This table gathers calculated formation energy and mean nearest-neighbour distance for 14 crystals with the cubic perovskite structure that contain oxygen. The calculations were done in VASP 6.6.1 with SCAN.

| crystal | formation energy (eV/atom) | mean nearest-neighbour distance (Å) |
|---|---|---|
| BaPbO3 | −1.916 | 2.3368 |
| TaHgO3 | −2.022 | 2.1642 |
| LaTiO3 | −3.556 | 2.1300 |
| BaZrO3 | −3.695 | 2.2781 |
| TaZnO3 | −2.068 | 2.1390 |
| BaTaO3 | −3.132 | 2.2163 |
| SrSnO3 | −2.479 | 2.1977 |
| BaMoO3 | −2.634 | 2.1889 |
| SrTiO3 | −3.531 | 2.1149 |
| SnPbO3 | −1.525 | 2.2055 |
| MgSnO3 | −1.684 | 2.1539 |
| KNbO3 | −2.721 | 2.1782 |
| BaSnO3 | −2.504 | 2.2345 |
| CaSnO3 | −2.357 | 2.1725 |

For these crystals, the mean nearest-neighbour distance and the formation energy seem to vary independently of each other. The mean nearest-neighbour distance spans from 2.1149 Å for SrTiO3 to 2.3368 Å for BaPbO3.